This table contains minimum direct gap, maximum zone-centre phonon frequency without LO shift and effective electron mass of 9 crystals of space group P4mm. The values come from r2SCAN calculations run in the unnamed plane-wave code.

```
crystal       minimum direct gap (eV)  max. phonon at Γ, no LO shift (cm⁻¹)  electron mass (mₑ)
BaTiO3                          2.706                                 551.9                0.68
La2SbClF2                       0.490                                 284.5                0.25
La2BiClF2                       0.468                                 276.8                0.27
Sr2Au2SeSF2                     0.676                                 298.8                0.30
In2Ag2IBr2Cl                    2.033                                 165.2                0.43
Ba2ZrTiO6                       2.895                                 755.5                0.68
BaSrCu2S2F2                     2.021                                 309.6                0.52
SrHf2PbO6                       3.934                                 768.8                0.52
La2AsClF2                       0.599                                 303.2                0.32
```

- The series La2AsClF2 0.32 mₑ, La2SbClF2 0.25 mₑ, La2BiClF2 0.27 mₑ shows no steady trend in effective electron mass, although only one element changes down its group.
- Crystals with a larger effective electron mass tend to have a larger minimum direct gap as well.
- Compared with SrHf2PbO6, BaTiO3 has a larger effective electron mass (0.68 mₑ against 0.52 mₑ) but a smaller minimum direct gap (2.706 eV against 3.934 eV), contrary to the tendency.
- The 3 crystals that contain barium have a mean effective electron mass of 0.63 mₑ. For the others the mean is 0.35 mₑ.